The table covers 9 crystals that contain nitrogen. Each row gives the density, mean nearest-neighbour distance and formation energy as calculated with PET-MAD-S 1.6 in UPET 0.3.1.

| crystal | structure | density (g/cm³) | mean nearest-neighbour distance (Å) | formation energy (eV/atom) |
|---|---|---|---|---|
| Zr2HfN3 | P2_1/m | 9.297 | 2.260 | -1.96 |
| ZrMoN2 | R-3m | 8.081 | 2.225 | -1.07 |
| Ta2Nb4N3 | C2/m | 10.645 | 2.154 | -1.06 |
| ScInN2 | I-42d | 5.160 | 2.124 | -0.98 |
| Ta8CN7 | Pm | 12.333 | 2.009 | -0.87 |
| ScGa2InN4 | P1 | 5.620 | 1.995 | -0.78 |
| AlGa3AsN3 | P3m1 | 5.408 | 1.987 | -0.45 |
| Si3Ge2SnN8 | Pm | 4.595 | 1.777 | -0.59 |
| NaN3 | R-3m | 1.881 | 1.503 | -0.18 |

The density ranges from 1.881 g/cm³ for NaN3 up to 12.333 g/cm³ for Ta8CN7. There is a tendency for the mean nearest-neighbour distance to be larger where the density is higher. Compare Ta8CN7 with ZrMoN2: at 12.333 g/cm³ against 8.081 g/cm³, the density of Ta8CN7 is higher, while its mean nearest-neighbour distance of 2.009 Å is smaller than the 2.225 Å of ZrMoN2. The same happens with ScGa2InN4 and ScInN2. Although ScGa2InN4 has the higher density, 5.620 g/cm³ against 5.160 g/cm³, its mean nearest-neighbour distance of 1.995 Å is smaller than that of ScInN2, which is 2.124 Å.